## Crystals that contain tungsten: volume per atom, formation energy and density

In this exercise we work with 14 crystals that contain tungsten, whose volume per atom, formation energy and density were computed at the PBEsol level in GPAW. Unlike the other columns, the mean atomic mass comes from the chemical formula, not from the calculations.

<table>
<tr><th>crystal</th><th>structure</th><th>volume per atom (Å³)</th><th>formation energy (eV/atom)</th><th>density (g/cm³)</th><th>mean atomic mass (u)</th></tr>
<tr><td>VWO4</td><td>P2_1</td><td>10.359</td><td>-2.207</td><td>7.982</td><td>49.80</td></tr>
<tr><td>Y2WO6</td><td>Cmce</td><td>12.758</td><td>-3.000</td><td>6.619</td><td>50.85</td></tr>
<tr><td>NbW2Mo2</td><td>Fmmm</td><td>15.841</td><td>-0.044</td><td>13.680</td><td>130.50</td></tr>
<tr><td>TiWSeS</td><td>P3m1</td><td>15.146</td><td>-0.631</td><td>9.394</td><td>85.68</td></tr>
<tr><td>WMo2</td><td>CdI2 type</td><td>15.430</td><td>-0.002</td><td>13.479</td><td>125.25</td></tr>
<tr><td>PtW3</td><td>Cu3Au type</td><td>15.393</td><td>-0.019</td><td>20.136</td><td>186.65</td></tr>
<tr><td>RuWCN</td><td>P-6m2</td><td>9.999</td><td>0.249</td><td>12.910</td><td>77.73</td></tr>
<tr><td>NbAl10W</td><td>P312</td><td>15.607</td><td>-0.189</td><td>4.846</td><td>45.55</td></tr>
<tr><td>WAs2</td><td>C2/m</td><td>16.725</td><td>-0.121</td><td>11.043</td><td>111.23</td></tr>
<tr><td>TaWMo2As6</td><td>Cm</td><td>17.267</td><td>-0.296</td><td>9.677</td><td>100.62</td></tr>
<tr><td>TaW3Si6Ge2</td><td>Cm</td><td>14.031</td><td>-0.353</td><td>10.318</td><td>87.19</td></tr>
<tr><td>TiW4</td><td>R-3m</td><td>15.567</td><td>-0.103</td><td>16.709</td><td>156.65</td></tr>
<tr><td>NiW3</td><td>Fm-3m</td><td>14.547</td><td>0.262</td><td>17.414</td><td>152.55</td></tr>
<tr><td>CoW</td><td>Pmma</td><td>12.727</td><td>0.013</td><td>15.838</td><td>121.39</td></tr>
</table>

Density and formation energy tend to move together here, a higher density mostly coming with a higher formation energy. TiW4 runs against this trend. Its density is higher than that of RuWCN (16.709 g/cm³ against 12.910 g/cm³), yet its formation energy is lower (-0.103 eV/atom against 0.249 eV/atom). The formation energy ranges from -3.000 eV/atom for Y2WO6 up to 0.262 eV/atom for NiW3.